The following table collects calculated Grüneisen parameter, bulk modulus and entropy at 298 K for 10 crystals that contain gallium. We obtain them with PBEsol in VASP 6.6.1.

```
crystal	structure	Grüneisen parameter at 300 K	bulk modulus (GPa)	entropy at 298 K (J/(K·mol of atoms))
Ga3BN4	P-43m	0.953	223.7	13.2
AlGa3O6	R3	1.392	224.7	15.2
ScGaN2	R-3m	2.053	219.1	18.1
Ga2InCu3O6	C2/m	0.922	154.4	22.2
AlGa2P3	P3m1	0.589	85.4	24.7
GaP	P4_2/mnm	0.602	77.8	27.0
Li2GaPt	F-43m	1.602	92.7	28.4
GaAs	zinc blende	0.752	69.6	33.0
Al3Ga5Au4	P-43m	1.750	93.4	37.0
YGa	Cmcm	1.325	73.2	38.4
```

As a rule, the bulk modulus is lower where the entropy at 298 K is higher. Compare Al3Ga5Au4 with GaP: the entropy at 298 K is 37.0 J/(K·mol of atoms) for Al3Ga5Au4 and 27.0 J/(K·mol of atoms) for GaP, while the bulk modulus is 93.4 GPa and 77.8 GPa. So the crystal with the higher entropy at 298 K here has the higher bulk modulus. The bulk modulus ranges from 69.6 GPa for GaAs to 224.7 GPa for AlGa3O6.